This table gives effective hole mass, volume per atom and effective electron mass for 7 crystals that contain magnesium. None of these values are measured. They come from PBEsol calculations carried out in GPAW.

```
crystal     structure  hole mass (mₑ)  volume per atom (Å³)  electron mass (mₑ)
NaMgHCl2         P2/m             1.7                17.901                0.44
BaMgSe2          R-3m             0.3                27.207                0.40
MgO          wurtzite             1.0                11.893                0.34
MgZnAsI          P3m1             0.4                29.382                0.16
MgCu2SnS4         I-4             0.3                20.304                0.09
MgCd2TeSe2       P3m1             0.3                29.508                0.08
MgCd2HgTe4         Cm             0.2                33.873                0.07
```

Crystals with a larger effective hole mass mostly have a smaller volume per atom, though this is a tendency and not a strict rule. Compare MgZnAsI with MgCu2SnS4. Although MgZnAsI has the larger effective hole mass (0.4 mₑ versus 0.3 mₑ), its volume per atom of 29.382 Å³ is larger than the 20.304 Å³ of MgCu2SnS4. The volume per atom is largest for MgCd2HgTe4 (33.873 Å³) and smallest for MgO (11.893 Å³).